## Volume per atom, maximum atomic spin moment and formation energy calculated for crystals that contain calcium

A table of 13 crystals that contain calcium is given below, with the volume per atom, maximum atomic spin moment and formation energy of each. These quantities were computed with PBE+U, and VASP 6.6.1 was used for the calculations.

| crystal | structure | volume per atom (Å³) | max. spin moment of an atom (μB) | formation energy (eV/atom) |
|---|---|---|---|---|
| CaVB3O7 | Cmme | 9.19 | 1.91 | -2.954 |
| CaCrO3 | Pnma | 10.94 | 2.14 | -2.629 |
| CaVO3 | Pnma | 11.25 | 0.98 | -2.948 |
| Ca4V3RuO12 | I4/mmm | 11.51 | 1.17 | -2.701 |
| Ca2MnRuO6 | P2_1/c | 11.55 | 3.79 | -2.430 |
| Ca6Mn3FeO12 | R32 | 12.05 | 4.53 | -2.705 |
| Ca2YMn3O8 | P4/mmm | 12.45 | 4.07 | -2.700 |
| Ca2Fe2PbO7 | Cmc2_1 | 12.48 | 4.21 | -2.140 |
| Ca2Al3NiO8 | P2_1 | 13.36 | 2.11 | -2.962 |
| CaV2CoO7 | P2_1 | 13.77 | 2.91 | -2.358 |
| Ca2LaMn4O8 | Amm2 | 14.29 | 4.36 | -2.458 |
| BaCaMnF6 | Aea2 | 15.79 | 4.67 | -3.763 |
| Ca2GdGaAs3 | Pnma | 25.13 | 7.02 | -0.976 |

Of all crystals in the table, Ca2GdGaAs3 has the largest volume per atom, 25.13 Å³, while CaVB3O7 has the smallest volume per atom, 9.19 Å³. A larger volume per atom mostly goes with a larger maximum atomic spin moment in this table, but not in every case. An exception to this tendency is formed by CaV2CoO7 and Ca6Mn3FeO12. The volume per atom of CaV2CoO7 is larger (13.77 Å³ against 12.05 Å³), yet its maximum atomic spin moment (2.91 μB) is smaller than that of Ca6Mn3FeO12 (4.53 μB). A further exception is found for Ca2Al3NiO8 and Ca2MnRuO6. The larger volume per atom is held by Ca2Al3NiO8 (13.36 Å³ against 11.55 Å³), yet its maximum atomic spin moment is smaller: 2.11 μB compared with 3.79 μB for Ca2MnRuO6. Ca4V3RuO12 and Ca2MnRuO6 have nearly the same volume per atom, 11.51 Å³ and 11.55 Å³, but clearly different values of maximum atomic spin moment: 1.17 μB for Ca4V3RuO12 and 3.79 μB for Ca2MnRuO6.